Crystals of space group Pmmm that contain germanium and their formation energy, density and volume per atom

The formation energy, density and volume per atom of 12 crystals of space group Pmmm that contain germanium follow. They were calculated with VASP, using PBE. Unlike the other columns, the mean atomic mass follows from the formula.

| crystal | formation energy (eV/atom) | density (g/cm³) | mean atomic mass (u) | volume per atom (Å³) |
|---|---|---|---|---|
| Hf3GeO8 | -3.0045 | 8.5 | 61.34 | 12.05 |
| SiGePb2O8 | -1.3095 | 7.6 | 53.59 | 11.67 |
| TiNbGe2 | -0.3482 | 7.1 | 71.51 | 16.63 |
| NbVSiGe | -0.1860 | 6.7 | 61.14 | 15.22 |
| Hf2SiGeTe8 | -0.2006 | 6.5 | 123.21 | 31.67 |
| HfSi2GeO8 | -2.4081 | 6.2 | 36.27 | 9.77 |
| CdGeB4 | 0.5452 | 5.8 | 38.05 | 10.92 |
| Zr2SiGeTe8 | -0.2334 | 5.7 | 108.66 | 31.88 |
| SiGeSn2Te8 | 0.1863 | 5.6 | 113.24 | 33.47 |
| SiGeSn2Se8 | -0.0298 | 5.1 | 80.83 | 26.15 |
| AlCuGeAs2 | 0.2252 | 5.1 | 62.60 | 20.36 |
| SiGeSn2S8 | -0.0981 | 3.7 | 49.55 | 22.09 |

The largest volume per atom belongs to SiGeSn2Te8, at 33.47 Å³. The smallest volume per atom belongs to HfSi2GeO8, at 9.77 Å³. In most cases a larger volume per atom goes with a higher mean atomic mass. This is a tendency, not a law. Not every pair fits. For SiGeSn2S8 the volume per atom is 22.09 Å³ and the mean atomic mass is 49.55 u. For Hf3GeO8 they are 12.05 Å³ and 61.34 u. The mean atomic mass of SiGeSn2S8 is lower, although its volume per atom is larger. Crystals that contain tellurium: 3 entries, mean volume per atom 32.34 Å³. All others: mean volume per atom 16.10 Å³.